The formation energy, lattice parameter c and net spin moment per atom of 8 crystals of space group P4/mbm that contain tin appear in the table that follows. They come from calculations with PBE+U, carried out in VASP. The mean atomic mass listed here is fixed by the formula and is not part of the computed data.

| crystal | formation energy (eV/atom) | mean atomic mass (u) | c (Å) | net moment per atom (μB) |
|---|---|---|---|---|
| Gd2Pd2Sn | -0.871 | 129.21 | 3.755 | 2.922 |
| Gd2Au2Sn | -0.811 | 165.43 | 3.799 | 2.912 |
| Gd2Si2Sn | -0.644 | 97.88 | 4.242 | 0.000 |
| Eu2Pd2Sn | -0.664 | 127.09 | 4.298 | 2.848 |
| Eu2Pt2Sn | -0.777 | 162.56 | 4.447 | 2.832 |
| Eu2Ni2Sn | -0.246 | 108.00 | 4.449 | 2.835 |
| GdNi9Sn2 | -0.232 | 76.91 | 4.887 | 0.566 |
| EuNi9Sn2 | -0.146 | 76.47 | 4.925 | 0.487 |

The net spin moment per atom is largest for Gd2Pd2Sn (2.922 μB) and smallest for Gd2Si2Sn (0.000 μB). Crystals with a higher formation energy tend, on the whole, to have a smaller net spin moment per atom. Compare GdNi9Sn2 with Gd2Si2Sn. The formation energy of GdNi9Sn2 is higher (-0.232 eV/atom against -0.644 eV/atom), while its net spin moment per atom is larger (0.566 μB against 0.000 μB). Where only one element changes, moving down its group, the net spin moment per atom follows no single direction: Eu2Ni2Sn 2.835 μB, Eu2Pd2Sn 2.848 μB, Eu2Pt2Sn 2.832 μB.